The table lists density of states near the Fermi level and mean nearest-neighbour distance for 12 crystals that contain oxygen. All values were calculated with PBEsol in VASP 6.6.1.

| crystal | DOS within 0.2 eV of the Fermi level (states/eV per atom) | mean nearest-neighbour distance (Å) |
|---|---|---|
| LiO (zinc blende) | 1.855 | 1.90 |
| CdCo3O4 (Pm-3m) | 1.590 | 2.18 |
| VO (Pm-3m) | 0.597 | 1.94 |
| HfNbPb2O6 (R3m) | 0.405 | 2.14 |
| InWO2 (R-3m) | 0.387 | 2.30 |
| La2GaRuO6 (P4/mmm) | 0.339 | 2.10 |
| HfNbSn2O6 (P4/mmm) | 0.337 | 2.18 |
| BaSrV2O6 (Fm-3m) | 0.330 | 2.09 |
| SbO2 (rutile) | 0.321 | 2.13 |
| Cu2SnO3 (Imm2) | 0.246 | 1.98 |
| Cd2Hg2SO3 (P4/mmm) | 0.152 | 2.31 |
| Ga2CO (P3m1) | 0.124 | 1.97 |

The highest density of states near the Fermi level belongs to LiO (1.855 states/eV per atom), and the lowest density of states near the Fermi level to Ga2CO (0.124 states/eV per atom). Density of states near the Fermi level and mean nearest-neighbour distance show no clear relation in this table.